Point defects in crystals that contain arsenic: computed distance to the site's neighbours and change in volume per atom

This memo covers 17 point defects in crystals that contain arsenic. For each one the table gives distance to the site's neighbours and change in volume per atom, as calculated with PBE in GPAW.

```
crystal,crystal structure,defect,mean distance to neighbours (Å),change in volume (%)
BAs,wurtzite,"S-doped, cell of 36 atoms",2.0260,-0.785
Al3AsPN,P3m1,25% Ge,2.4263,-0.358
RuAs2,Pnnm,"Mn-doped, cell of 24 atoms",2.4478,-0.706
TaAs,WC type,"25% C, +1.5% biaxial strain in the (0001) plane",2.4794,-4.705
GaIn5As6,Pm,"Zn-doped, cell of 24 atoms",2.4975,-2.137
Al3Ga5As8,P3m1,"Ge-doped, cell of 48 atoms",2.5301,0.708
Ga2In4SbAs5,P3m1,6.67% Si,2.5412,-0.243
AlGaBAs3,P3m1,"Hg-doped, cell of 36 atoms",2.5739,0.753
NaMnAs,P4/nmm,"Zn-doped, cell of 24 atoms",2.5851,0.693
In4AsP3,R3m,"Si-doped, cell of 32 atoms",2.5884,-0.277
GaInAs2,P3m1,"S-doped, cell of 36 atoms",2.6202,0.018
AlGaSbAs,Pm,12.5% Ge,2.6264,0.560
In4As3P,P-42m,"16.7% S, +1.6% biaxial strain in the (001) plane",2.7130,0.280
MgCuAs,P4/nmm,"Pt-doped, cell of 24 atoms",2.7762,0.884
Na2LiGaAs2,Cmce,"Sn-doped, cell of 24 atoms",2.8072,2.871
Na4AsBr,I4/mmm,"Te-doped, cell of 24 atoms",3.0922,2.726
SbAs2Te3,P3m1,"I-doped, cell of 36 atoms",3.2407,1.178
```

- Sorting by change in volume per atom mostly sorts by distance to the site's neighbours as well: crystals with a larger change in volume per atom generally show a larger distance to the site's neighbours.
- Ge-doped Al3Ga5As8 and Si-doped In4AsP3 are a case where it does not hold. Ge-doped Al3Ga5As8 has 0.708 % for change in volume per atom and Si-doped In4AsP3 has −0.277 %, yet the distance to the site's neighbours of Ge-doped Al3Ga5As8 is smaller, at 2.5301 Å against 2.5884 Å.
- For distance to the site's neighbours, the range runs from 2.0260 Å for S-doped BAs up to 3.2407 Å for I-doped SbAs2Te3.
- Taking the 3 crystals that contain sodium as one group, their mean distance to the site's neighbours is 2.8282 Å, while the rest of the table averages 2.5776 Å.